**Table of electron affinity and band gap for films that contain bromine**

For each of 9 films that contain bromine, the table gives electron affinity and band gap. Values are results of PBEsol calculations carried out with VASP 6.6.1.

| crystal | crystal structure | film | electron affinity (eV) | band gap (eV) |
|---|---|---|---|---|
| Mg3H2Br2Cl2(100) | – | 7 Å, Br at the surface | 3.05 | 4.170 |
| KBrO3(11-20) | – | 12 Å, O at the surface | 2.54 | 3.998 |
| KBrF6(11-20) | R-3 | 3.8 Å | 4.61 | 3.825 |
| K2HBrO(100) | P2_1/m | 6.3 Å | 1.14 | 3.329 |
| PbHBrO(100) | Pnma | 3.6 Å | 3.35 | 2.592 |
| CsPbBr3(100) | I4/mcm | 8.1 Å | 3.50 | 2.546 |
| Cs2PtBr6(110) | – | 8 Å, Br at the surface | 4.74 | 1.629 |
| InBr(010) | Cmcm | 18.1 Å | 3.39 | 0.922 |
| SiGe2Br(001) | – | 10 Å, H-capped, Br at the surface | 4.74 | 0.622 |

In general, the band gap is smaller where the electron affinity is larger. The relation is a tendency, not a rule. The tendency does not hold for Mg3H2Br2Cl2(100) compared with K2HBrO(100). With a larger electron affinity (3.05 eV, against 1.14 eV for K2HBrO(100)), Mg3H2Br2Cl2(100) has a larger band gap, 4.170 eV against 3.329 eV.